Maximum atomic spin moment and outward shift of the neighbours of point defects in crystals that contain calcium: calculated values

For 9 point defects in crystals that contain calcium, the maximum atomic spin moment and outward shift of the neighbours were calculated with PBEsol, using the unnamed code, and are listed below.

| crystal | crystal structure | defect | max. spin moment of an atom (μB) | mean outward shift of neighbours (Å) |
|---|---|---|---|---|
| CaTiO3 | cubic perovskite | Ti-on-Ca antisite, cell of 40 atoms | 1.41 | -0.039 |
| CaCdBi4O12 | Pm | Bi vacancy (site 1 of 2), cell of 35 atoms | 0.62 | 0.058 |
| CaSeO4 | I4_1/a | Se vacancy, cell of 23 atoms | 0.34 | -0.329 |
| CaSO4 | Pmn2_1 | Ca vacancy, cell of 23 atoms | 0.24 | 0.016 |
| SrCaF4 | P4/mmm | Sr vacancy, cell of 47 atoms | 0.17 | 0.121 |
| Ba2CaWO6 | I4/m | Ba vacancy, cell of 39 atoms | 0.12 | 0.140 |
| CsCaBr3 | P6_3/mmc | Br vacancy, cell of 29 atoms | 0.07 | -0.083 |
| CaF2 | Pnma | F vacancy (3-fold site), cell of 23 atoms | 0.04 | 0.040 |
| Ca2AsH | P4/mmm | H vacancy, cell of 31 atoms | 0.03 | 0.042 |

The outward shift of the neighbours ranges from -0.329 Å for the Se vacancy in CaSeO4 to 0.140 Å for the Ba vacancy in Ba2CaWO6. The maximum atomic spin moment and the outward shift of the neighbours appear unrelated in these data.